**Results for crystals of space group C2/m: bulk modulus, minimum optical phonon frequency and Young's modulus**

The table lists the bulk modulus, minimum optical phonon frequency and Young's modulus of 15 crystals of space group C2/m, calculated with MACE-MPA-0 in MACE.

<table>
<tr><th>crystal</th><th>bulk modulus (GPa)</th><th>min. optical phonon at Γ (cm⁻¹)</th><th>Young's modulus (GPa)</th></tr>
<tr><td>Li5TaSe5</td><td>32.9</td><td>−70</td><td>42</td></tr>
<tr><td>Mn5CdS6</td><td>57.6</td><td>51</td><td>55</td></tr>
<tr><td>Li2ScAsS4</td><td>58.2</td><td>−77</td><td>88</td></tr>
<tr><td>Ba2LaAg5O6</td><td>72.3</td><td>30</td><td>56</td></tr>
<tr><td>Zn4Cu</td><td>80.3</td><td>66</td><td>86</td></tr>
<tr><td>Al4Ag3</td><td>82.6</td><td>77</td><td>72</td></tr>
<tr><td>Mn4CdO8</td><td>93.8</td><td>70</td><td>79</td></tr>
<tr><td>Sr4CuAgO8</td><td>100.2</td><td>80</td><td>124</td></tr>
<tr><td>NiCu4</td><td>140.7</td><td>128</td><td>143</td></tr>
<tr><td>Cr2FeAuO4</td><td>144.8</td><td>26</td><td>121</td></tr>
<tr><td>Ni2Au</td><td>156.5</td><td>53</td><td>141</td></tr>
<tr><td>ScGaIn4N6</td><td>167.1</td><td>28</td><td>218</td></tr>
<tr><td>Zr6CN5</td><td>249.0</td><td>118</td><td>365</td></tr>
<tr><td>MnCrB8</td><td>300.1</td><td>196</td><td>504</td></tr>
<tr><td>Ta2Nb5C7</td><td>346.9</td><td>95</td><td>480</td></tr>
</table>

The Young's modulus ranges from 42 GPa for Li5TaSe5 to 504 GPa for MnCrB8. The bulk modulus and the Young's modulus mostly rise together: crystals with a higher bulk modulus usually show a higher Young's modulus. Compare Al4Ag3 and Li2ScAsS4: the first has the higher bulk modulus, 82.6 GPa against 58.2 GPa, but its Young's modulus is lower, 72 GPa against 88 GPa. Frequencies listed with a minus sign are imaginary. A structure with an imaginary mode is not stable in this form.